### Computed densities of states near the Fermi level of crystals that contain carbon

The table holds calculated densities of states near the Fermi level. It covers 9 crystals that contain carbon. The method is RPBE, and the program is Quantum ESPRESSO 7.5. Before these calculations, all structures had been relaxed with PBEsol. Unlike the other columns, the mean atomic mass needs no calculation. It is fixed by the formula.

```
crystal	DOS within 0.2 eV of the Fermi level (states/eV per atom)	mean atomic mass (u)
Cr4AlGaC2 (P-6m2)	0.786	41.09
TaVPC (P-6m2)	0.624	68.72
TaVWC2 (R3m)	0.606	87.95
ZrMo2CN2 (I4/mmm)	0.548	53.86
TaVCN (P-6m2)	0.525	64.48
HfNb2CN2 (I4/mmm)	0.426	67.39
HfTi2CN2 (I4/mmm)	0.370	52.37
HfVWC2 (R3m)	0.318	87.46
Nb2WCN2 (P3m1)	0.188	68.28
```

The density of states near the Fermi level ranges from 0.188 states/eV per atom for Nb2WCN2 to 0.786 states/eV per atom for Cr4AlGaC2. Sorting by density of states near the Fermi level gives no clear order in mean atomic mass. The mean density of states near the Fermi level is 0.371 states/eV per atom for the 3 crystals that contain tungsten. For the remaining crystals it is 0.546 states/eV per atom.